### Calculated surface energy and maximum atomic spin moment for films that contain cobalt

For 18 films that contain cobalt, surface energy and maximum atomic spin moment as calculated with PBEsol using VASP.

```
crystal        crystal structure   film  surface energy (J/m²)  max. spin moment of an atom (μB)
CoAg(11-20)                 R-3m  6.7 Å                  1.388                               1.8
MgCo2(10-10)            P6_3/mmc  8.2 Å                  1.769                               1.6
Co3Pd(100)                  Imm2  7.7 Å                  2.462                               2.0
CoCu4(100)                  C2/m  3.6 Å                  2.015                               1.8
ThCo2Si2(100)             I4/mmm  6.0 Å                  2.136                               0.0
AlCo2(11-20)               P-3m1  5.9 Å                  2.389                               1.8
ZrCoH3(100)                 Cmcm  3.5 Å                  1.794                               1.0
Fe5Co4Ni(110)             P4/mmm  5.9 Å                  2.524                               2.9
CoCu2(111)              fluorite  6.3 Å                  0.999                               1.7
GaCo3(0001)             P6_3/mmc  6.1 Å                  1.935                               1.5
Mn2AlCo(110)               F-43m  4.0 Å                  2.776                               3.7
FeCo(010)                   Cmme  5.9 Å                  2.645                               2.7
Co2CuPt(110)                Pmmm  6.3 Å                  2.002                               1.8
MnFe2Co2(001)               C2/m  8.9 Å                  2.912                               2.6
Al2CoCu(110)              P4/mmm  6.0 Å                  1.797                               0.2
CoCuAg2(100)                Ama2  8.6 Å                  1.250                               1.7
CoNi2Cu(110)                Pmm2  6.0 Å                  2.140                               1.8
Mn2CoNi(110)              P4/mmm  4.0 Å                  2.399                               3.3
```

Of all entries, Mn2AlCo(110) has the largest maximum atomic spin moment and ThCo2Si2(100) the smallest maximum atomic spin moment, with 3.7 μB and 0.0 μB. Surface energy and maximum atomic spin moment tend to rise together in this table. ThCo2Si2(100) and CoAg(11-20) go against this. ThCo2Si2(100) has the higher surface energy (2.136 J/m² against 1.388 J/m²) but a smaller maximum atomic spin moment (0.0 μB against 1.8 μB). Likewise, Al2CoCu(110) has a higher surface energy than CoCu2(111) (1.797 J/m² against 0.999 J/m²) but a smaller maximum atomic spin moment (0.2 μB against 1.7 μB). AlCo2(11-20) and Mn2CoNi(110) have nearly the same surface energy (2.389 J/m², 2.399 J/m²) but clearly different maximum atomic spin moment (1.8 μB, 3.3 μB).